Crystals that contain lithium: calculated shear modulus, bulk modulus, transverse speed of sound and volume per atom

This table collects calculated shear modulus, bulk modulus, transverse speed of sound and volume per atom for 11 crystals that contain lithium, obtained with PET-OMat-S in UPET 0.3.1.

| crystal | structure | shear modulus (GPa) | bulk modulus (GPa) | transverse speed of sound (km/s) | volume per atom (Å³) |
|---|---|---|---|---|---|
| Li2AlGaO4 | C2/m | 79.66 | 136 | 4.378 | 8.7 |
| NaLiTi2O4 | C2/m | 69.48 | 112 | 4.229 | 10.1 |
| LiFe3Co3Si2Ge2 | R3m | 75.51 | 158 | 3.304 | 12.1 |
| Li6SeC | P-6m2 | 17.94 | 36 | 2.952 | 13.4 |
| Li4Se3S | P3m1 | 13.91 | 33 | 2.054 | 18.7 |
| Li4SiGeS6 | P1 | 16.97 | 34 | 2.784 | 20.3 |
| LiPb | CsCl type | 18.74 | 33 | 1.546 | 22.7 |
| Li2La2Si2Pb | Cmc2_1 | 33.63 | 54 | 2.442 | 23.4 |
| LiCdSb | P6_3mc | 14.44 | 27 | 1.651 | 25.2 |
| LiTl2Bi3Se6 | C2/m | 15.82 | 34 | 1.476 | 28.9 |
| BaSrLi2Bi2 | P-3m1 | 18.99 | 26 | 1.825 | 31.9 |

Among these crystals, the volume per atom is largest for BaSrLi2Bi2 (31.9 Å³) and smallest for Li2AlGaO4 (8.7 Å³). Crystals with a higher transverse speed of sound tend to have a smaller volume per atom. The tendency does not hold for BaSrLi2Bi2 and LiPb. Although BaSrLi2Bi2 has a higher transverse speed of sound, 1.825 km/s against 1.546 km/s, its volume per atom of 31.9 Å³ is larger than the 22.7 Å³ of LiPb.